# Computed minimum direct gap and shear modulus for crystals of three elements

Calculations with PBE in VASP supply the minimum direct gap and shear modulus of 11 crystals of three elements, which the following table sets side by side. One column, the mean atomic mass, stands apart: the formula determines it, not the calculations.

```
crystal	structure	mean atomic mass (u)	minimum direct gap (eV)	shear modulus (GPa)
HfSi2O6	C2	36.74	5.3	23
Zn5TeS4	I-4m2	58.27	1.1	30
TiHgN2	P3m1	69.12	1.1	33
Ga5SbP4	Imm2	59.43	0.5	45
Ca3SbN	Pm-3m	51.20	0.4	49
Mg3HgO4	Cmmm	42.19	1.0	56
LiScO2	P-6m2	20.97	3.1	58
SiCO4	C222_1	17.35	6.3	64
ZnSiN2	R3m	30.37	0.6	90
TiSi4C5	I-4m2	22.03	1.0	109
ZrSi5C6	P31m	25.31	1.4	125
```

ZrSi5C6 has the highest shear modulus in the table, 125 GPa, while HfSi2O6 has the lowest, 23 GPa. Crystals with a higher shear modulus mostly have a lower mean atomic mass. Compare Ga5SbP4 with HfSi2O6. The shear modulus is higher for Ga5SbP4, 45 GPa against 23 GPa, and still the mean atomic mass of Ga5SbP4 is higher: 59.43 u against 36.74 u. Compare ZrSi5C6 with SiCO4 and the rule fails again. The shear modulus is higher for ZrSi5C6, 125 GPa rather than 64 GPa. The mean atomic mass, however, is higher for ZrSi5C6: 25.31 u, where SiCO4 has 17.35 u. On average, the shear modulus comes to 99 GPa for the 3 crystals that contain carbon and to 48 GPa for the rest.